# Computed distance to the site's neighbours and change in volume per atom across point defects in crystals that contain selenium

This table holds calculated distance to the site's neighbours and change in volume per atom for 19 point defects in crystals that contain selenium. The method was rVV10, and the program was the unnamed code.

| crystal | crystal structure | defect | mean distance to neighbours (Å) | change in volume (%) |
|---|---|---|---|---|
| HgSe | P3_221 | Ni-doped, cell of 24 atoms | 2.3879 | -4.0 |
| Se | P3_121 | 5.56% Ge | 2.5838 | -3.2 |
| GeSe | Pnma | 12.5% Nb | 2.6040 | -2.9 |
| PdSeS | P2_1/c | N-doped, cell of 24 atoms | 2.0153 | -2.8 |
| ZrSe3 | P2_1/m | Al-doped, cell of 32 atoms | 2.3974 | -2.3 |
| GaSe | P-6m2 | Cu-doped, cell of 32 atoms | 2.3892 | -1.5 |
| SiSe2 | Ibam | Cu-doped, cell of 36 atoms | 2.3775 | -1.5 |
| W4Te7Se | Cm | Sb-doped, cell of 24 atoms | 2.8064 | -0.3 |
| Bi3Se4 | R-3m | Sn-doped, cell of 28 atoms | 3.0999 | -0.1 |
| WMo3Te6Se2 | P3m1 | Fe-doped, cell of 48 atoms | 2.6330 | 0.0 |
| TaSe2 | P6_3/mmc | Cl-doped, cell of 36 atoms | 2.6887 | 0.2 |
| GeSb2Se4 | R3m | 25% In | 2.7783 | 0.5 |
| NbSn2Se3S3 | P3m1 | Cl-doped, cell of 36 atoms | 2.8073 | 0.9 |
| TaMoTeSe3 | P3m1 | Nb-doped, cell of 24 atoms | 2.7081 | 0.9 |
| HfSe2 | CdI2 type | Sb-doped, cell of 27 atoms | 2.8279 | 1.1 |
| MoSe2 | P6_3/mmc | Mg-doped, cell of 24 atoms | 2.6427 | 1.9 |
| WMoTe2Se2 | P3m1 | 16.7% Sb | 2.8360 | 3.0 |
| W3MoTeSe7 | Cm | Sb-doped, cell of 24 atoms | 2.8268 | 4.2 |
| PtSe2 | CdI2 type | Zr-doped, cell of 27 atoms | 2.7138 | 4.7 |

The change in volume per atom spans from -4.0 % for Ni-doped HgSe to 4.7 % for Zr-doped PtSe2. In most cases, where the distance to the site's neighbours is larger, the change in volume per atom is larger.

Not all pairs follow the trend. Sn-doped Bi3Se4 has a larger distance to the site's neighbours than Mg-doped MoSe2 (3.0999 Å vs. 2.6427 Å). Its change in volume per atom is smaller, though: -0.1 % vs. 1.9 %. Likewise, Se with 5.56% Ge does not follow the tendency when set against Cu-doped SiSe2. Its distance to the site's neighbours is 2.5838 Å, while Cu-doped SiSe2 has 2.3775 Å. So Se with 5.56% Ge has the larger distance to the site's neighbours. Its change in volume per atom of -3.2 % is still smaller than the -1.5 % of Cu-doped SiSe2. Distance to the site's neighbours: 2.8064 Å for Sb-doped W4Te7Se, 2.8268 Å for Sb-doped W3MoTeSe7. Change in volume per atom: -0.3 % and 4.2 %. Close in the first, clearly apart in the second.